# Computed densities of states near the Fermi level for crystals that contain tin

Using GPAW, the densities of states near the Fermi level were calculated at the PW91 level for 9 crystals that contain tin, and the values are summarised in the following table. The structures were not relaxed in this step but had already been optimised with LDA. The mean atomic mass is not a calculated quantity but follows directly from the chemical formula.

```json
[
  {"crystal": "Ta2GeSnC2 (P3m1)", "mean atomic mass (u)": 96.21, "DOS within 0.2 eV of the Fermi level (states/eV per atom)": 0.54},
  {"crystal": "Ag3Au3Sn2 (Pmm2)", "mean atomic mass (u)": 143.99, "DOS within 0.2 eV of the Fermi level (states/eV per atom)": 0.27},
  {"crystal": "Hf2GeSnC2 (P3m1)", "mean atomic mass (u)": 95.39, "DOS within 0.2 eV of the Fermi level (states/eV per atom)": 0.33},
  {"crystal": "GeSnPb2C2 (P3m1)", "mean atomic mass (u)": 104.96, "DOS within 0.2 eV of the Fermi level (states/eV per atom)": 0.41},
  {"crystal": "Ti2GeSnC2 (P3m1)", "mean atomic mass (u)": 51.85, "DOS within 0.2 eV of the Fermi level (states/eV per atom)": 0.46},
  {"crystal": "Mn2Al2SnPb (P4mm)", "mean atomic mass (u)": 81.62, "DOS within 0.2 eV of the Fermi level (states/eV per atom)": 0.61},
  {"crystal": "Si2GeSnC2 (P3m1)", "mean atomic mass (u)": 45.26, "DOS within 0.2 eV of the Fermi level (states/eV per atom)": 0.13},
  {"crystal": "Si2GeSn (Pmma)", "mean atomic mass (u)": 61.88, "DOS within 0.2 eV of the Fermi level (states/eV per atom)": 0.11},
  {"crystal": "Ni3Ag3Sn2 (Pmm2)", "mean atomic mass (u)": 92.14, "DOS within 0.2 eV of the Fermi level (states/eV per atom)": 0.57}
]
```

The highest density of states near the Fermi level in the table is that of Mn2Al2SnPb (0.61 states/eV per atom), and the lowest is that of Si2GeSn (0.11 states/eV per atom). We find no evident correlation between the mean atomic mass and the density of states near the Fermi level across these crystals. With mean atomic masses of 96.21 u and 95.39 u, Ta2GeSnC2 and Hf2GeSnC2 are nearly matched, but the density of states near the Fermi level of Ta2GeSnC2 is 0.54 states/eV per atom and that of Hf2GeSnC2 is 0.33 states/eV per atom.